Maximum atomic spin moment and work function computed for a set of sheets that contain sulfur

The table lists 16 sheets that contain sulfur with their maximum atomic spin moment and work function. We calculated these values with PBEsol, using GPAW 26.7.0.

| crystal | max. spin moment of an atom (μB) | work function (eV) |
|---|---|---|
| Mn2P2Se5S | 3.905 | 4.7 |
| MnPSeS2 | 3.917 | 4.9 |
| MnAsS3 | 2.119 | 5.1 |
| NiPS3 | 1.096 | 5.2 |
| NbCrSe2S2 | 2.174 | 5.3 |
| NbCrS4 | 2.108 | 5.6 |
| CrNiS2Br2 | 2.589 | 5.6 |
| TaCrS4 | 2.313 | 5.6 |
| Ti2VSnSe4S4 | 1.000 | 5.6 |
| Ga2Ni2S4BrCl3 | 0.036 | 5.7 |
| HfTiMoS6 | 0.615 | 5.7 |
| Nb2CrS6 | 2.549 | 5.8 |
| TaVSn2S8 | 1.139 | 5.8 |
| Hf3VS8 | 0.965 | 5.9 |
| VSn2S6 | 0.937 | 6.0 |
| TaV2S6 | 0.488 | 6.0 |

The maximum atomic spin moment reaches its maximum of 3.917 μB for MnPSeS2. Its minimum, 0.036 μB, belongs to Ga2Ni2S4BrCl3. In most cases, the crystals with a larger work function have a smaller maximum atomic spin moment. Nb2CrS6 and NiPS3 run against this trend. Nb2CrS6 has the larger work function (5.8 eV against 5.2 eV). Yet its maximum atomic spin moment is larger (2.549 μB against 1.096 μB). The mean maximum atomic spin moment is 3.314 μB over the 3 crystals that contain manganese. It is 1.385 μB over the remaining crystals.